This section looks at 13 sheets that contain bismuth. For each of them, the band gap and electron affinity were calculated with rVV10, using the unnamed code.

| crystal | form | band gap (eV) | electron affinity (eV) |
|---|---|---|---|
| BiBrO | single layer | 2.3 | 5.12 |
| InBiI2Br4 | single layer | 2.1 | 4.70 |
| SiBiTe3 | single layer | 1.3 | 4.15 |
| Bi4Se3S3 | single layer | 1.0 | 4.49 |
| Bi2Se3 | 2 layers | 0.9 | 4.60 |
| Bi5SbTe9 | single layer | 0.8 | 4.63 |
| Bi4Sb2Te9 | single layer | 0.7 | 4.62 |
| BiSe2 | 3 layers | 0.7 | 4.28 |
| Bi4Sb2Te8S | single layer | 0.7 | 4.68 |
| GeSnBi4Te8 | single layer | 0.7 | 4.50 |
| BiSbTeSe2 | parallel, Se over Te | 0.5 | 5.09 |
| BiSb5Te6Se3 | 2 layers | 0.4 | 4.75 |
| In2Bi2Sb2Te9 | 2 layers | 0.2 | 5.05 |

The largest electron affinity is found for BiBrO and the smallest for SiBiTe3, with values of 5.12 eV and 4.15 eV. For this set of crystals, the electron affinity does not follow the band gap in any obvious way. Taking only the 6 crystals that contain antimony, the mean electron affinity comes out as 4.80 eV, compared with 4.55 eV for the remaining ones.